### Computed density of states near the Fermi level, mean nearest-neighbour distance, density and maximum zone-centre phonon frequency without LO shift of crystals that contain bismuth

We calculate the density of states near the Fermi level, mean nearest-neighbour distance, density and maximum zone-centre phonon frequency without LO shift of 6 crystals that contain bismuth with PBEsol in VASP and collect the values in the table below.

| crystal | structure | DOS within 0.2 eV of the Fermi level (states/eV per atom) | mean nearest-neighbour distance (Å) | density (g/cm³) | max. phonon at Γ, no LO shift (cm⁻¹) |
|---|---|---|---|---|---|
| LiMgBi | P4/nmm | 0.2 | 2.88 | 5.9 | 332 |
| Ga4BiAs3 | Pmm2 | 0.0 | 2.49 | 6.0 | 258 |
| LuBi | rock salt | 0.1 | 3.06 | 11.1 | 119 |
| GaBi | rock salt | 0.6 | 2.94 | 9.1 | 115 |
| SmBi | rock salt | 6.1 | 3.22 | 9.0 | 114 |
| ThBi | CsCl type | 1.0 | 3.37 | 12.5 | 105 |

A higher density of states near the Fermi level tends to go with a lower maximum zone-centre phonon frequency without LO shift. LiMgBi and Ga4BiAs3 go against this tendency: LiMgBi has the higher density of states near the Fermi level (0.2 states/eV per atom against 0.0 states/eV per atom), yet its maximum zone-centre phonon frequency without LO shift is higher (332 cm⁻¹ against 258 cm⁻¹). Ga4BiAs3 shows the lowest density of states near the Fermi level, 0.0 states/eV per atom, and SmBi the highest, 6.1 states/eV per atom.